## Crystals that contain cobalt: shear modulus, volume per atom and bulk modulus

Each row is one of 17 crystals that contain cobalt, with its calculated shear modulus, volume per atom and bulk modulus. The method was PET-OMat-S, and the program was UPET.

\begin{tabular}{lrrr}
\hline
crystal & shear modulus (GPa) & volume per atom (Å³) & bulk modulus (GPa) \\
\hline
CoCu4AgSn2 (R3m) & 16.14 & 15.01 & 111 \\
MgCdCo2O4 (P3m1) & 25.21 & 13.42 & 108 \\
Hf2CoPd (Heusler) & 27.30 & 17.06 & 151 \\
CoCu2Ag3 (P4mm) & 32.94 & 14.66 & 113 \\
Al3In3Co2CuAu (Pm) & 41.20 & 17.40 & 96 \\
CoIr2RuSi8 (P2/m) & 46.78 & 14.92 & 167 \\
TiAl3Co3W (P-4m2) & 47.64 & 13.33 & 155 \\
CoNiPd2 (P3m1) & 60.08 & 13.29 & 174 \\
CdCo2SnO6 (R3) & 74.90 & 10.92 & 152 \\
Mn4Co3Ni (P4/mmm) & 83.10 & 11.82 & 162 \\
V6CoRh (Pm-3) & 94.01 & 13.11 & 202 \\
CoNi2 (P-3m1) & 98.07 & 10.78 & 194 \\
TiNbCo4 (F-43m) & 104.99 & 12.43 & 196 \\
Nb3Co6NiW3 (Cm) & 105.98 & 13.28 & 224 \\
CrCo2ReP2 (Pmn2\_1) & 110.76 & 11.54 & 235 \\
TiTa2Co9 (Cmmm) & 112.30 & 11.82 & 220 \\
CoNi2B3 (Amm2) & 115.13 & 7.95 & 270 \\
\hline
\end{tabular}

Shear modulus and volume per atom run in opposite directions, as a rule. A higher shear modulus mostly comes with a smaller volume per atom. Nb3Co6NiW3 and CdCo2SnO6 go against this. Nb3Co6NiW3 has the higher shear modulus (105.98 GPa against 74.90 GPa) but the larger volume per atom (13.28 Å³ against 10.92 Å³). Split the table. The 3 crystals that contain copper average 15.69 Å³ in volume per atom, the remaining ones 12.55 Å³. These calculations do not show whether all of these crystals can be made. Some exist only on paper.